The table below lists the mean nearest-neighbour distance and density of 11 crystals of four elements, calculated with vdW-DF-cx in SIESTA.

```
crystal              mean nearest-neighbour distance (Å)  density (g/cm³)
InSb3Te4Se2 (Cm)                                   2.917             6.21
SrCd2SbP (P3m1)                                    2.835             5.76
CaMg2Sn2S5 (I4/mmm)                                2.678             3.68
AlIn2BSb4 (P-4m2)                                  2.622             5.32
HfTiNb2Si4 (R3m)                                   2.565             6.32
WMoBr2N2 (P-6m2)                                   2.365             8.90
Rb2AgPdF6 (Fm-3m)                                  2.288             5.11
Zn2Cd3Sn3O8 (P4mm)                                 2.169             6.46
TiMo3CN3 (P3m1)                                    2.152             8.15
KScRu2O6 (P4/mmm)                                  2.069             5.52
SrCdSnH2 (P3m1)                                    2.064             5.73
```

The mean nearest-neighbour distance and the density vary largely independently of each other across the table. The largest mean nearest-neighbour distance belongs to InSb3Te4Se2, and the smallest to SrCdSnH2.